This table holds band gap, surface energy and ionisation energy of 7 films with (001) faces. None of it is measured. I calculated everything with PBE in the unnamed plane-wave code.

| crystal | crystal structure | film | band gap (eV) | surface energy (J/m²) | ionisation energy (eV) |
|---|---|---|---|---|---|
| RbCl(001) | rock salt | 6.7 Å | 4.68 | 0.1 | 6.00 |
| AgP2(001) | P2_1/c | 18.1 Å | 0.25 | 0.9 | 5.13 |
| RbBH4(001) | F-43m | 13.9 Å | 5.63 | 0.1 | 6.55 |
| BiSeCl(001) | Pnma | 15.6 Å | 1.66 | 0.1 | 6.05 |
| HfO2(001) | P2_1/c | 10.6 Å | 4.28 | 1.3 | 7.14 |
| PbSe(001) | rock salt | 6.2 Å | 1.27 | 0.1 | 4.48 |
| Al2O3(001) | C2/m | 22.0 Å | 2.86 | 1.4 | 6.54 |

- The band gap is largest for RbBH4(001), with 5.63 eV, and smallest for AgP2(001), with 0.25 eV.
- The band gap and the ionisation energy tend to rise together in this table.
- RbCl(001) and Al2O3(001) go against this. RbCl(001) has the larger band gap (4.68 eV against 2.86 eV), yet its ionisation energy is lower: 6.00 eV against 6.54 eV.